# Table of band gap, mean nearest-neighbour distance, electron affinity and surface energy for films with (11-20) faces that contain fluorine

The table below lists the band gap, mean nearest-neighbour distance, electron affinity and surface energy of 6 films with (11-20) faces that contain fluorine. All values were calculated with PBE in the unnamed plane-wave code.

```json
[
  {"crystal": "CaClF(11-20)", "crystal structure": "P6_3/mmc", "film": "7.9 Å", "band gap (eV)": 5.30, "mean nearest-neighbour distance (Å)": 2.43, "electron affinity (eV)": 1.75, "surface energy (J/m²)": 0.4},
  {"crystal": "Li2ClF(11-20)", "crystal structure": "P3m1", "film": "10.7 Å", "band gap (eV)": 5.55, "mean nearest-neighbour distance (Å)": 1.95, "electron affinity (eV)": 1.76, "surface energy (J/m²)": 0.0},
  {"crystal": "CaIF(11-20)", "crystal structure": "P6_3/mmc", "film": "8.3 Å", "band gap (eV)": 3.61, "mean nearest-neighbour distance (Å)": 2.47, "electron affinity (eV)": 2.19, "surface energy (J/m²)": 0.1},
  {"crystal": "RbTlSnF6(11-20)", "crystal structure": "P3m1", "film": "9.3 Å", "band gap (eV)": 4.86, "mean nearest-neighbour distance (Å)": 2.18, "electron affinity (eV)": 2.99, "surface energy (J/m²)": 0.2},
  {"crystal": "KCaCO3F(11-20)", "crystal structure": "P-6m2", "film": "7.7 Å", "band gap (eV)": 3.80, "mean nearest-neighbour distance (Å)": 1.78, "electron affinity (eV)": 1.87, "surface energy (J/m²)": 0.4},
  {"crystal": "LuYSe2F2(11-20)", "crystal structure": "R-3m", "film": "8.1 Å", "band gap (eV)": 2.25, "mean nearest-neighbour distance (Å)": 2.45, "electron affinity (eV)": 3.01, "surface energy (J/m²)": 0.6}
]
```

Of the crystals listed, Li2ClF(11-20) has the largest band gap, at 5.55 eV, and LuYSe2F2(11-20) has the smallest band gap, at 2.25 eV. As a rule, crystals with a larger electron affinity have a smaller band gap, though the tendency is not strict.

One exception is Li2ClF(11-20). Its electron affinity is larger than that of CaClF(11-20) (1.76 eV against 1.75 eV), yet its band gap is larger (5.55 eV against 5.30 eV). RbTlSnF6(11-20) and LuYSe2F2(11-20) have nearly the same electron affinity (2.99 eV and 3.01 eV), but clearly different band gaps: 4.86 eV and 2.25 eV.